The minimum direct gap and effective hole mass of 12 crystals of space group P3m1 appear in the table that follows. They come from calculations with r2SCAN, carried out in GPAW. Before these calculations were made, each structure was relaxed using PBE. The mean atomic mass is not a result of the calculations. It follows directly from the chemical formula.

| crystal | minimum direct gap (eV) | mean atomic mass (u) | hole mass (mₑ) |
|---|---|---|---|
| Al2GaSb2As | 0.467 | 73.7 | 0.14 |
| Ga3In3AsP5 | 0.481 | 65.3 | 0.20 |
| ZnPbTe2 | 1.183 | 131.9 | 0.49 |
| AlGa2As2P | 1.237 | 57.9 | 0.19 |
| ZnSnSeS | 1.436 | 73.8 | 0.58 |
| YScAlN3 | 1.979 | 33.8 | 0.44 |
| BaSrSnPbO6 | 2.088 | 64.7 | 2.49 |
| Al4As3P | 2.198 | 45.5 | 0.34 |
| YScGaN3 | 2.265 | 40.9 | 0.67 |
| ScAlGa2N4 | 2.895 | 33.4 | 0.61 |
| Mg3Se2S | 3.264 | 43.8 | 0.66 |
| AlBN2 | 5.474 | 16.5 | 0.84 |

The effective hole mass is largest for BaSrSnPbO6 (2.49 mₑ) and smallest for Al2GaSb2As (0.14 mₑ). The minimum direct gap and the effective hole mass broadly rise together: the crystals with a larger minimum direct gap are, for the most part, those with a larger effective hole mass. This does not hold for every pair. Although the minimum direct gap of Al4As3P (2.198 eV) is larger than that of ZnSnSeS (1.436 eV), the effective hole mass of Al4As3P is smaller: 0.34 mₑ against 0.58 mₑ. A further case runs against the trend. For ScAlGa2N4 the minimum direct gap is 2.895 eV and for BaSrSnPbO6 it is 2.088 eV, so ScAlGa2N4 has the larger minimum direct gap. Even so, the effective hole mass of ScAlGa2N4, 0.61 mₑ, is smaller than the 2.49 mₑ of BaSrSnPbO6. Taking the 4 crystals that contain arsenic on their own, we find a mean effective hole mass of 0.22 mₑ. For the remainder the mean is 0.85 mₑ.